**Computed ionisation energy and minimum direct gap of films with (001) faces**

Below are 21 films with (001) faces. Their ionisation energy and minimum direct gap come from PBE0@PBE calculations carried out in GPAW 26.7.0. The structures used here had first been relaxed with PBE.

```
crystal,crystal structure,film,ionisation energy (eV),minimum direct gap (eV)
MgF2(001),rutile,10.8 Å,10.14,8.9
SiO2(001),P4_12_12,5.3 Å,9.78,6.0
GeO2(001),Pbcn,4.8 Å,9.50,5.5
KClO4(001),Pnma,11.2 Å,9.12,8.2
ZrGeO4(001),I4_1/a,5.3 Å,9.08,6.2
YNbO4(001),P2/c,10.6 Å,8.80,6.3
SrMoO4(001),I4_1/a,12.2 Å,8.78,6.2
TaAlO4(001),C2/m,6.2 Å,8.51,7.0
LaNbO4(001),I4_1/a,5.9 Å,8.40,7.1
HfSnO4(001),P2_1/c,10.8 Å,8.39,4.7
KF(001),rock salt,8.1 Å,8.18,7.8
SrI2(001),Pnma,8.5 Å,7.44,4.0
AgCl(001),rock salt,11.2 Å,7.21,4.6
SnS2(001),Fd-3m,10.6 Å,7.02,2.5
SrMgS2(001),–,"12 Å, Mg at the surface",7.01,3.5
SnF2(001),P4_12_12,6.4 Å,6.74,5.0
TlCl(001),rock salt,9.8 Å,6.66,4.5
TlBr(001),rock salt,13.5 Å,6.44,4.2
NaLuO2(001),I4_1/amd,5.0 Å,6.32,5.1
RuTe2(001),Pa-3,12.9 Å,5.79,1.6
PbSe(001),rock salt,15.5 Å,5.17,1.8
```

The minimum direct gap ranges from 1.6 eV for RuTe2(001) to 8.9 eV for MgF2(001). Comparing any two crystals, the one with the higher ionisation energy usually has the larger minimum direct gap too. The tendency does not hold for GeO2(001) and KF(001). Although GeO2(001) has the higher ionisation energy, 9.50 eV compared with 8.18 eV, its minimum direct gap of 5.5 eV is smaller than the 7.8 eV of KF(001). A second case of this kind involves SrI2(001) and NaLuO2(001). Here SrI2(001) has the higher ionisation energy (7.44 eV versus 6.32 eV), and still the minimum direct gap of SrI2(001), 4.0 eV, is smaller than that of NaLuO2(001), 5.1 eV. A mean minimum direct gap of 7.2 eV holds for the 3 crystals that contain fluorine, against 4.9 eV for the rest.